Fermi velocity, mean nearest-neighbour distance and formation energy of crystals of space group P4/mmm

For 7 crystals of space group P4/mmm we compute the Fermi velocity, mean nearest-neighbour distance and formation energy with PBEsol, using VASP, and collect the results in the table below. The formula of each crystal fixes its mean atomic mass, so this column is not a computed result.

```json
[
  {"crystal": "LiNiO2", "mean Fermi velocity (×10⁵ m/s)": 3.54, "mean atomic mass (u)": 24, "mean nearest-neighbour distance (Å)": 1.90, "formation energy (eV/atom)": -1.22},
  {"crystal": "KVO2", "mean Fermi velocity (×10⁵ m/s)": 1.85, "mean atomic mass (u)": 31, "mean nearest-neighbour distance (Å)": 2.24, "formation energy (eV/atom)": -0.99},
  {"crystal": "TiRuCN", "mean Fermi velocity (×10⁵ m/s)": 3.37, "mean atomic mass (u)": 44, "mean nearest-neighbour distance (Å)": 2.06, "formation energy (eV/atom)": -0.28},
  {"crystal": "V2CoAu", "mean Fermi velocity (×10⁵ m/s)": 2.38, "mean atomic mass (u)": 89, "mean nearest-neighbour distance (Å)": 2.35, "formation energy (eV/atom)": 0.02},
  {"crystal": "NbAg2Rh", "mean Fermi velocity (×10⁵ m/s)": 3.50, "mean atomic mass (u)": 103, "mean nearest-neighbour distance (Å)": 2.64, "formation energy (eV/atom)": 0.17},
  {"crystal": "CoRu2W", "mean Fermi velocity (×10⁵ m/s)": 4.09, "mean atomic mass (u)": 111, "mean nearest-neighbour distance (Å)": 2.64, "formation energy (eV/atom)": -0.03},
  {"crystal": "LaMnAu2", "mean Fermi velocity (×10⁵ m/s)": 4.40, "mean atomic mass (u)": 147, "mean nearest-neighbour distance (Å)": 2.87, "formation energy (eV/atom)": -0.32}
]
```

For the mean nearest-neighbour distance, LaMnAu2 marks the upper end of the table at 2.87 Å, and LiNiO2 marks the lower end at 1.90 Å. The table shows a general tendency for the mean atomic mass to rise as the mean nearest-neighbour distance rises. KVO2 and TiRuCN depart from the trend. With a mean nearest-neighbour distance of 2.24 Å, KVO2 exceeds TiRuCN (2.06 Å), yet the mean atomic mass of KVO2, 31 u, is lower than that of TiRuCN, 44 u.